**Mean nearest-neighbour distance and band gap of crystals that contain magnesium**

Using VASP at the PBE+D3(BJ) level, we obtain the mean nearest-neighbour distance and band gap for 9 crystals that contain magnesium. The table below summarizes them. The mean atomic mass does not come from the calculations. It follows directly from the formula.

\begin{tabular}{lrrrr}
\hline
crystal & structure & mean nearest-neighbour distance (Å) & band gap (eV) & mean atomic mass (u) \\
\hline
MgCu2 & cubic Laves & 2.5858 & 0.000 & 50 \\
MgSnTe2 & P-6m2 & 2.8245 & 0.000 & 100 \\
Mg2AsI & R3m & 2.6020 & 0.815 & 63 \\
MgGeO2 & P4mm & 2.0019 & 1.502 & 32 \\
MgAl2SiO6 & P-3m1 & 1.8048 & 1.413 & 20 \\
MgZnS10 & C2/m & 2.1329 & 0.871 & 34 \\
MgB2H8 & P-3m1 & 1.2728 & 4.756 & 5 \\
MgF2 & rutile & 1.9899 & 6.997 & 21 \\
Mg3ZnO4 & P3m1 & 1.9755 & 2.147 & 25 \\
\hline
\end{tabular}

On the whole, the mean atomic mass falls as the band gap rises, although the trend admits exceptions. Mg3ZnO4 and MgAl2SiO6 depart from the trend. With a band gap of 2.147 eV, Mg3ZnO4 exceeds MgAl2SiO6 (1.413 eV), yet the mean atomic mass of Mg3ZnO4, 25 u, is higher than that of MgAl2SiO6, 20 u.